### Calculated maximum shift of a host atom, defect formation energy and outward shift of the neighbours of germanium vacancies in crystals that contain carbon

Using SevenNet at the SevenNet-l3i5 level, the maximum shift of a host atom, defect formation energy and outward shift of the neighbours were worked out for 6 germanium vacancies in crystals that contain carbon, as the table shows.

| crystal | crystal structure | defect | max. shift of a host atom (Å) | defect formation energy (eV) | mean outward shift of neighbours (Å) |
|---|---|---|---|---|---|
| GeC | P6_3mc | Ge vacancy (site 2 of 2), cell of 31 atoms | 0.4 | 6.3 | 0.344 |
| Si4Ge3C | R3m | Ge vacancy (site 2 of 3), cell of 31 atoms | 0.3 | 1.6 | −0.293 |
| Ge5C | C2/m | Ge vacancy (site 4 of 5), cell of 23 atoms | 0.5 | 0.7 | −0.341 |
| Ge7C | P-43m | Ge vacancy (next to 4 Ge), cell of 31 atoms | 0.5 | 0.7 | −0.442 |
| Si3Ge2C | P3m1 | Ge vacancy (site 1 of 4), cell of 35 atoms | 0.5 | 0.3 | −0.446 |
| Si2GeSnC2 | P3m1 | Ge vacancy, cell of 23 atoms | 0.4 | −0.1 | −0.406 |

The defect formation energy ranged from −0.1 eV for the Ge vacancy in Si2GeSnC2 to 6.3 eV for the Ge vacancy in GeC. Where the outward shift of the neighbours was larger, the defect formation energy was usually higher too. The tendency did not hold for the Ge vacancy in Si2GeSnC2 and the Ge vacancy in Ge7C. Although the Ge vacancy in Si2GeSnC2 had the larger outward shift of the neighbours, −0.406 Å against −0.442 Å, its defect formation energy was lower (−0.1 eV against 0.7 eV). The energies given were for neutral defects, measured against the pure elements as the source and sink of atoms.